The table lists 12 crystals that contain niobium with their mean nearest-neighbour distance, formation energy and density. We calculate all values with PBEsol in VASP.

```
crystal                mean nearest-neighbour distance (Å)  formation energy (eV/atom)  density (g/cm³)
Nb15In (Pm-3m)                                       2.808                     −0.0052            8.856
TiNbAl6 (Cmmm)                                       2.694                     −0.4183            4.020
ScNbGe2 (Amm2)                                       2.678                     −0.4592            6.751
NbV3 (Fm-3m)                                         2.638                      0.0510            7.221
NbAgSi2 (P4/nmm)                                     2.623                     −0.3266            7.000
Nb3P (I-42m)                                         2.557                     −0.6767            8.002
ZrNbV2Si4 (Pmm2)                                     2.512                     −0.4088            5.572
Nb2PN (P6_3/mmc)                                     2.278                     −1.0566            7.329
K2NbBiO6 (P4/mmm)                                    2.176                     −1.8892            5.791
TiTa3Nb4C4 (P3m1)                                    2.170                     −0.6004           10.287
Ba2LaNbCu2O8 (P4/mmm)                                2.135                     −2.4665            6.814
ZrNbO4 (Pc)                                          2.056                     −3.0390            6.366
```

Crystals with a higher formation energy mostly have a larger mean nearest-neighbour distance as well. An exception is NbV3 against TiNbAl6. Its formation energy is higher (0.0510 eV/atom against −0.4183 eV/atom), yet its mean nearest-neighbour distance is smaller (2.638 Å against 2.694 Å). The mean nearest-neighbour distance ranges from 2.056 Å for ZrNbO4 to 2.808 Å for Nb15In. Calculations like these leave open whether each crystal can actually be made. A few may exist only on paper.